### Calculated Fermi velocity, mean nearest-neighbour distance and density of states near the Fermi level of crystals that contain vanadium

Below are 8 crystals that contain vanadium with their Fermi velocity, mean nearest-neighbour distance and density of states near the Fermi level. The values come from PBEsol calculations in VASP.

| crystal | structure | mean Fermi velocity (×10⁵ m/s) | mean nearest-neighbour distance (Å) | DOS within 0.2 eV of the Fermi level (states/eV per atom) |
|---|---|---|---|---|
| VRu3 | Cu3Au type | 4.46 | 2.66 | 1.160 |
| TaVFe2 | P4/mmm | 2.69 | 2.47 | 0.977 |
| ScVGa2 | Pmmm | 2.96 | 2.67 | 0.740 |
| TiVSi2 | R-3m | 2.80 | 2.45 | 0.670 |
| VAlN2 | P-4m2 | 1.84 | 1.91 | 0.659 |
| TiVC2 | P-4m2 | 3.79 | 1.96 | 0.488 |
| NbVCN | R3m | 4.67 | 2.10 | 0.417 |
| VB2 | P6/mmm | 5.01 | 1.91 | 0.393 |

TaVFe2 and TiVSi2 have nearly the same mean nearest-neighbour distance (2.47 Å and 2.45 Å) but clearly different densities of states near the Fermi level (0.977 states/eV per atom and 0.670 states/eV per atom). Where the mean nearest-neighbour distance is larger, the density of states near the Fermi level is mostly higher too. Compare NbVCN with VAlN2: the mean nearest-neighbour distance is 2.10 Å and 1.91 Å respectively, so NbVCN has the larger mean nearest-neighbour distance, yet its density of states near the Fermi level is lower (0.417 states/eV per atom against 0.659 states/eV per atom).